For 14 crystals that contain rhodium, I computed the elastic constant C44, density and volume per atom with GPAW 26.7.0 at the r2SCAN level, and the results are collected in the following table.

\begin{tabular}{lrrrr}
\hline
crystal & structure & C44 (GPa) & density (g/cm³) & volume per atom (Å³) \\
\hline
Rh7W & Fm-3m & 195 & 13.31 & 14.1 \\
Rh2Bi & antifluorite & 37 & 11.65 & 19.7 \\
Rh3Pb2Te2 & R-3m & 42 & 10.51 & 22.1 \\
ZnRh & CsCl type & 106 & 10.35 & 13.5 \\
Rh2Sb & antifluorite & 48 & 10.01 & 18.1 \\
Rh2As & antifluorite & 49 & 9.98 & 15.6 \\
LiLuRhSb & F-43m & 74 & 9.63 & 17.5 \\
Rh2P & antifluorite & 45 & 9.28 & 14.1 \\
BaRh2 & cubic Laves & 34 & 9.19 & 20.7 \\
LiIn2Rh & Heusler & 70 & 8.31 & 17.0 \\
LiZn2Rh & Heusler & 80 & 7.49 & 13.3 \\
MgRh & CsCl type & 77 & 7.09 & 14.9 \\
LiScRhSb & F-43m & 82 & 6.94 & 16.6 \\
LiSc2Rh & Heusler & 22 & 4.71 & 17.6 \\
\hline
\end{tabular}

The elastic constant C44 ranges from 22 GPa for LiSc2Rh to 195 GPa for Rh7W. Where one crystal has a larger volume per atom than another, its elastic constant C44 is in most cases lower. Compared with Rh2P, LiLuRhSb has a larger volume per atom, 17.5 Å³ against 14.1 Å³. Its elastic constant C44, however, is higher: 74 GPa for LiLuRhSb and 45 GPa for Rh2P. Another case I found runs against the trend as well. For Rh3Pb2Te2 the volume per atom is 22.1 Å³ and for LiSc2Rh it is 17.6 Å³, so Rh3Pb2Te2 has the larger volume per atom. Even so, the elastic constant C44 of Rh3Pb2Te2, 42 GPa, is higher than that of LiSc2Rh, 22 GPa. The series Rh2P 45 GPa, Rh2As 49 GPa, Rh2Sb 48 GPa, Rh2Bi 37 GPa differs in one element only, taken from successive rows of one group. The elastic constant C44 rises at some steps and falls at others.